Computed electron affinity and band gap of sheets that contain iodine

The electron affinity and band gap in the following table were computed in GPAW with PBE+D3(BJ), for 8 sheets that contain iodine.

\begin{tabular}{lrrr}
\hline
crystal & form & electron affinity (eV) & band gap (eV) \\
\hline
SrIF & 2 layers & 2.21 & 4.50 \\
MgI2 & parallel, I over a deeper I & 2.63 & 3.80 \\
PbI2 & parallel, I over I & 3.77 & 2.42 \\
MgZnI4 & 2 layers & 4.16 & 2.02 \\
HgI2 & single layer & 4.21 & 1.92 \\
InTeI & 2 layers & 4.16 & 1.83 \\
CrI3 & 2 layers & 4.48 & 1.17 \\
Cd2AsI & single layer & 3.91 & 0.29 \\
\hline
\end{tabular}

The electron affinity ranges from 2.21 eV for SrIF to 4.48 eV for CrI3. The electron affinity and the band gap mostly move in opposite directions here: when the electron affinity is larger, the band gap tends to be smaller. HgI2 and Cd2AsI go against this. The electron affinity of HgI2 is larger (4.21 eV against 3.91 eV), but its band gap is larger than that of Cd2AsI (1.92 eV against 0.29 eV).